For 8 sheets that contain nitrogen, the electron affinity, ionisation energy and band gap were calculated with HSE06@PBE in GPAW and are given in the table. The geometries used here come from an earlier relaxation with rev-vdW-DF2.

```
crystal                           form  electron affinity (eV)  ionisation energy (eV)  band gap (eV)
Ge2IN                         2 layers                   4.070                   5.383           1.31
Ge2NCl                    single layer                   4.297                   5.730           1.43
Ge2BrN                    single layer                   4.055                   5.501           1.45
AsN                       single layer                   2.876                   5.668           2.79
MoSiH4N2                      2 layers                   3.971                   6.933           2.96
InB2N3                        3 layers                   3.003                   6.227           3.22
LiH2NO3                   single layer                   3.034                   7.492           4.46
BN        turned 180°, B over a hollow                   1.014                   6.450           5.44
```

Most crystals with a larger electron affinity show a smaller band gap. LiH2NO3 has a larger electron affinity than AsN, 3.034 eV against 2.876 eV. Its band gap is nevertheless larger, 4.46 eV against 2.79 eV.